Here we collect the distance to the site's neighbours and change in volume per atom of 6 point defects in crystals that contain silver. The values come from calculations with rev-vdW-DF2, run in VASP.

| crystal | crystal structure | defect | mean distance to neighbours (Å) | change in volume (%) |
|---|---|---|---|---|
| Li2CuAgH4O4 | P2 | Mg-doped, cell of 24 atoms | 1.99 | 3.61 |
| AgNO2 | Imm2 | Cd-doped, cell of 32 atoms | 2.39 | -2.07 |
| Ag2ReCl6 | R-3 | 12.5% Cd | 2.58 | 0.05 |
| AgBiSCl2 | Cmcm | Zr-doped, cell of 30 atoms | 2.71 | -1.67 |
| Al2CuAg | P4mm | 25% Li | 2.80 | -0.83 |
| AlAgSb2Te5 | P3m1 | Ge-doped, cell of 36 atoms | 2.97 | 0.48 |

The distance to the site's neighbours is largest for Ge-doped AlAgSb2Te5, at 2.97 Å. It is smallest for Mg-doped Li2CuAgH4O4, at 1.99 Å. Knowing the change in volume per atom of a crystal here says little about its distance to the site's neighbours.